# Fermi velocity and density of states near the Fermi level of crystals of two elements

For 7 crystals of two elements I have put together the Fermi velocity and density of states near the Fermi level below. None of these numbers are measured. They come from LDA calculations run in GPAW with local orbitals. For the crystal structures, a relaxation with another method, PBE, was done first.

```
crystal  structure  mean Fermi velocity (×10⁵ m/s)  DOS within 0.2 eV of the Fermi level (states/eV per atom)
ZnGa2       P4/mmm                           11.53                                                       0.33
Ga2Cu       P4/mmm                           11.26                                                       0.27
Al3Ag        P-6m2                           10.92                                                       0.32
Ga2Ag       P4/mmm                           10.21                                                       0.34
AgSn3        P-6m2                            9.55                                                       0.46
Ga2Pt       P4/mmm                            7.72                                                       0.40
CoSi2     fluorite                            7.42                                                       0.35
```

On the whole, the Fermi velocity goes down as the density of states near the Fermi level goes up: where the density of states near the Fermi level is higher, the Fermi velocity is mostly lower. Compare AgSn3 with CoSi2: the density of states near the Fermi level is 0.46 states/eV per atom for AgSn3 and 0.35 states/eV per atom for CoSi2, so AgSn3 has the higher density of states near the Fermi level. Even so, its Fermi velocity of 9.55 ×10⁵ m/s is higher than the 7.42 ×10⁵ m/s of CoSi2. ZnGa2 has the highest Fermi velocity in the table, at 11.53 ×10⁵ m/s. The lowest Fermi velocity belongs to CoSi2, at 7.42 ×10⁵ m/s.